Calculated elastic constant C11 and longitudinal speed of sound for a set of crystals of space group Fm-3m

Below are 11 crystals of space group Fm-3m with their elastic constant C11 and longitudinal speed of sound. The values were calculated with PET-OMat-S, using UPET.

| crystal | C11 (GPa) | longitudinal speed of sound (km/s) |
|---|---|---|
| VMo3 | 407.4 | 6.2 |
| La2AlFeO6 | 298.2 | 6.8 |
| FeCo8Se8 | 156.9 | 4.6 |
| Ba2ZnTeO6 | 144.5 | 5.2 |
| Ba2FeTeO6 | 123.4 | 4.9 |
| Cd6Mo | 111.9 | 3.9 |
| RbKCu2F6 | 108.5 | 5.1 |
| Cs2TlNiF6 | 86.4 | 3.7 |
| Cs2NaInF6 | 50.5 | 3.5 |
| Na6MnCl8 | 40.1 | 4.2 |
| Tl2SiF6 | 27.7 | 2.2 |

VMo3 has the highest elastic constant C11 in the table (407.4 GPa). The lowest elastic constant C11 belongs to Tl2SiF6 (27.7 GPa). As a tendency, a higher elastic constant C11 goes with a higher longitudinal speed of sound. Compare FeCo8Se8 with RbKCu2F6: elastic constant C11 156.9 GPa against 108.5 GPa, longitudinal speed of sound 4.6 km/s against 5.1 km/s. The elastic constant C11 of FeCo8Se8 is higher, and still its longitudinal speed of sound is lower. Cs2TlNiF6 is another exception. Its elastic constant C11 is higher than that of Na6MnCl8 (86.4 GPa against 40.1 GPa), yet its longitudinal speed of sound is lower (3.7 km/s against 4.2 km/s). The 4 crystals that contain fluorine have a mean elastic constant C11 of 68.3 GPa. For the others the mean is 183.2 GPa.